Gap between filled and empty levels and maximum atomic spin moment in a set of germanium-doped crystals that contain oxygen

Here are gap between filled and empty levels and maximum atomic spin moment for 7 germanium-doped crystals that contain oxygen. Every value was calculated with LDA, using CP2K 2026.2. All calculations start from structures already relaxed with PBEsol.

| crystal | crystal structure | defect | gap between filled and empty levels (eV) | max. spin moment of an atom (μB) |
|---|---|---|---|---|
| ScGaBi2O6 | R3 | Ge-doped, cell of 40 atoms | 0.505 | 0.48 |
| AlFeBi2O6 | R3 | Ge-doped, cell of 40 atoms | 0.149 | 4.06 |
| TiP2O7 | Pa-3 | Ge-doped, cell of 40 atoms | 0.000 | 0.08 |
| AlBiO3 | R3c | Ge-doped, cell of 40 atoms | 0.503 | 0.46 |
| ScAl2GaO6 | R3 | Ge-doped, cell of 40 atoms | 0.036 | 0.51 |
| Ni2SiO4 | spinel | Ge-doped, cell of 28 atoms | 0.413 | 1.53 |
| NiO | R-3m | Ge-doped, cell of 64 atoms | 0.000 | 1.24 |

Gap between filled and empty levels and maximum atomic spin moment show no clear relation here. If you take the 3 crystals that contain bismuth, their gap between filled and empty levels averages 0.386 eV, while the rest come to 0.112 eV.